## Calculated defect formation energy and density of states near the Fermi level of point defects in crystals that contain titanium

The table below lists the defect formation energy and density of states near the Fermi level of 15 point defects in crystals that contain titanium. All values were calculated with r2SCAN in GPAW.

| crystal | crystal structure | defect | defect formation energy (eV) | DOS within 0.4 eV of the Fermi level (states/eV per atom) |
|---|---|---|---|---|
| TiNbC2 | R-3m | Ti-on-Nb antisite, cell of 28 atoms | -0.7 | 0.29 |
| TiAl3 | C2/m | Ti-on-Al antisite (next to 7 Al and 5 Ti), cell of 24 atoms | -0.3 | 0.62 |
| ZrTiN | Pmn2_1 | Ti-on-Zr antisite, cell of 24 atoms | 0.0 | 0.49 |
| Zr2Ti3N5 | C2/m | Ti-on-Zr antisite, cell of 30 atoms | 0.1 | 0.41 |
| HfTi3Ge4 | Pmmm | Hf-on-Ti antisite (next to 8 Ge and 4 Ti), cell of 32 atoms | 0.1 | 0.47 |
| ZrTiCN | R3m | Ti-on-Zr antisite, cell of 28 atoms | 0.2 | 0.30 |
| TiTaNbC3 | I4mm | C vacancy (next to 1 Nb, 4 Ta and 1 Ti), cell of 29 atoms | 0.7 | 0.30 |
| TiNb2MoN4 | P3m1 | Mo-on-Nb antisite (site 2 of 2), cell of 32 atoms | 1.2 | 0.38 |
| Zr2TiN3 | I4/mmm | Ti vacancy, cell of 29 atoms | 1.8 | 0.27 |
| YTiGe | P4/nmm | Ti vacancy, cell of 23 atoms | 2.3 | 1.03 |
| TiS | WC type | Ti-on-S antisite, cell of 36 atoms | 3.1 | 0.41 |
| Ti2CS | P6_3/mmc | C interstitial, cell of 33 atoms | 3.5 | 0.33 |
| Ti3NbC2 | Imm2 | Ti vacancy (site 1 of 3), cell of 23 atoms | 4.2 | 0.54 |
| TiCrC2 | R-3m | Cr vacancy, cell of 27 atoms | 4.4 | 0.48 |
| Ti8C5 | R-3m | Ti vacancy (3-fold site), cell of 25 atoms | 4.6 | 0.57 |

Among these crystals, the Ti vacancy in Zr2TiN3 had the lowest density of states near the Fermi level (0.27 states/eV per atom) and the Ti vacancy in YTiGe the highest (1.03 states/eV per atom). No clear relation between the density of states near the Fermi level and the defect formation energy was evident in this table.